## Crystals of space group I-42d that contain sulfur: refractive index and lattice parameter c

The table below lists the refractive index and lattice parameter c of 17 crystals of space group I-42d that contain sulfur. All values were calculated with PBEsol using the unnamed code.

| crystal | long-wavelength refractive index | c (Å) |
|---|---|---|
| LiBS2 | 2.363 | 8.07 |
| AgBS2 | 2.844 | 8.64 |
| NaAlS2 | 2.039 | 8.97 |
| AuBS2 | 3.270 | 8.97 |
| NaGaS2 | 2.175 | 8.99 |
| GeS2 | 2.476 | 9.00 |
| CuBS2 | 2.944 | 9.02 |
| SnS2 | 2.433 | 9.97 |
| ZnBeS2 | 2.405 | 10.07 |
| LiAlS2 | 2.098 | 10.15 |
| LiGaS2 | 2.245 | 10.23 |
| AlAgS2 | 2.479 | 10.45 |
| AlCuS2 | 2.628 | 10.46 |
| LiInS2 | 2.266 | 11.16 |
| Ga2SiS | 3.474 | 11.19 |
| ScCuS2 | 2.946 | 11.27 |
| LiYS2 | 2.112 | 12.16 |

The lattice parameter c of LiYS2, 12.16 Å, is the largest in the table, while that of LiBS2, 8.07 Å, is the smallest. No clear connection between the refractive index and the lattice parameter c can be seen among the crystals listed. If we replace one element by the one below it in the periodic table, as in CuBS2 9.02 Å, AgBS2 8.64 Å, AuBS2 8.97 Å, the lattice parameter c does not change in one direction only. Although CuBS2 and ScCuS2 differ little in refractive index (2.944 against 2.946), their lattice parameters c are clearly apart: 9.02 Å against 11.27 Å.